The data cover 13 films with (110) faces. For each one the table gives the surface energy and mean nearest-neighbour distance. We calculated them with EAM, using LAMMPS.

| crystal | crystal structure | film | surface energy (J/m²) | mean nearest-neighbour distance (Å) |
|---|---|---|---|---|
| AgPb(110) | CsCl type | 10.3 Å | 0.519 | 3.025 |
| Ag(110) | fcc | 7.2 Å | 0.764 | 2.835 |
| Al7Cu(110) | Pmmm | 9.1 Å | 1.002 | 2.756 |
| AgAu5(110) | C2/m | 8.2 Å | 1.181 | 2.713 |
| TaMo2(110) | Fmmm | 6.6 Å | 2.501 | 2.683 |
| WMo2(110) | I4/mmm | 4.4 Å | 2.311 | 2.672 |
| FeW3(110) | Fm-3m | 6.5 Å | 2.473 | 2.637 |
| Re2W5(110) | C2/m | 4.3 Å | 2.648 | 2.628 |
| FeCoPd2(110) | Pmmm | 6.6 Å | 1.624 | 2.598 |
| CoPt(110) | P4/mmm | 9.4 Å | 2.555 | 2.585 |
| Fe3Pd2Pt(110) | P4/mmm | 3.8 Å | 2.062 | 2.554 |
| AlCo(110) | CsCl type | 4.0 Å | 3.046 | 2.445 |
| Al5CoNi4(110) | P4/m | 4.6 Å | 2.527 | 2.443 |

AgPb(110) has the largest mean nearest-neighbour distance in the table, 3.025 Å. Al5CoNi4(110) has the smallest mean nearest-neighbour distance, 2.443 Å. In most cases, the surface energy is lower where the mean nearest-neighbour distance is larger. This is a tendency, not a rule. TaMo2(110) is an exception. Its mean nearest-neighbour distance is larger than that of FeCoPd2(110) (2.683 Å against 2.598 Å). Yet its surface energy is higher: 2.501 J/m² against 1.624 J/m². Likewise, Re2W5(110) has a larger mean nearest-neighbour distance than Fe3Pd2Pt(110), 2.628 Å against 2.554 Å, but a higher surface energy, 2.648 J/m² against 2.062 J/m².